Computed band gaps of crystals of space group Cm

Below are the band gaps of 13 crystals of space group Cm. None of these numbers are measured. They come from r2SCAN calculations done in GPAW. Before these calculations, the structures had been relaxed with a different method, PBE. The mean atomic mass column comes from the chemical formula alone, not from the calculations.

| crystal | mean atomic mass (u) | band gap (eV) |
|---|---|---|
| Al5GaN6 | 24 | 4.2 |
| AlGa4P5 | 46 | 2.0 |
| AlIn3O6 | 47 | 1.5 |
| VMoH | 49 | 0.0 |
| SiGe | 50 | 0.7 |
| LuGa2InO6 | 53 | 2.2 |
| MnZnCd2S4 | 59 | 1.2 |
| CrWP4 | 60 | 0.0 |
| AlGa4Sb2As2P | 73 | 0.6 |
| W2MoSi5Ge | 75 | 0.0 |
| CuAg2TeS3I | 79 | 1.0 |
| Ga8Sb3As5 | 81 | 0.0 |
| GaAlSb2 | 85 | 0.0 |

In most cases, a crystal whose mean atomic mass is higher has a band gap that is smaller. CuAg2TeS3I goes against this. Its mean atomic mass is higher than that of VMoH (79 u against 49 u), yet its band gap is larger (1.0 eV against 0.0 eV). If you take only the 3 crystals that contain antimony, their mean band gap is 0.2 eV. For the others it is 1.3 eV.